**A table of films that contain aluminium with their surface energy and mean nearest-neighbour distance**

The following table gives the calculated surface energy and mean nearest-neighbour distance for each of 12 films that contain aluminium. All values were obtained with EAM in LAMMPS 22 Jul 2025.

| crystal | crystal structure | film | surface energy (J/m²) | mean nearest-neighbour distance (Å) |
|---|---|---|---|---|
| MgAl2(10-11) | P-3m1 | 5.1 Å | 0.7 | 2.82 |
| AlAg(001) | I4_1/amd | 12.5 Å | 1.0 | 2.82 |
| Al4Ag3(11-20) | R3m | 7.3 Å | 1.1 | 2.78 |
| TaAl3(100) | I4/mmm | 5.8 Å | 1.1 | 2.74 |
| Al6Ag(11-20) | R-3 | 3.8 Å | 1.3 | 2.70 |
| TaAl2Ni(100) | I-4m2 | 3.8 Å | 1.3 | 2.63 |
| Al4Cu(110) | I4/mmm | 8.0 Å | 1.1 | 2.62 |
| Al3Cu(11-20) | R-3m | 7.1 Å | 1.2 | 2.59 |
| AlCu3Pt4(100) | I4/mmm | 3.9 Å | 2.4 | 2.59 |
| Al5Ni(100) | Cmmm | 3.9 Å | 1.1 | 2.55 |
| AlFeCo2(110) | P4/mmm | 4.0 Å | 1.7 | 2.46 |
| Al2CoNi(100) | I4/mmm | 4.1 Å | 2.5 | 2.45 |

Of the crystals in the table, Al2CoNi(100) has the highest surface energy, at 2.5 J/m², and MgAl2(10-11) the lowest, at 0.7 J/m². The surface energy and the mean nearest-neighbour distance tend to move in opposite directions: where the surface energy is higher, the mean nearest-neighbour distance is mostly smaller. Consider, as a counterexample, Al6Ag(11-20) and Al5Ni(100). The surface energy is 1.3 J/m² for Al6Ag(11-20) and 1.1 J/m² for Al5Ni(100), whereas the mean nearest-neighbour distance is 2.70 Å and 2.55 Å, so the mean nearest-neighbour distance of Al6Ag(11-20) is larger despite its higher surface energy.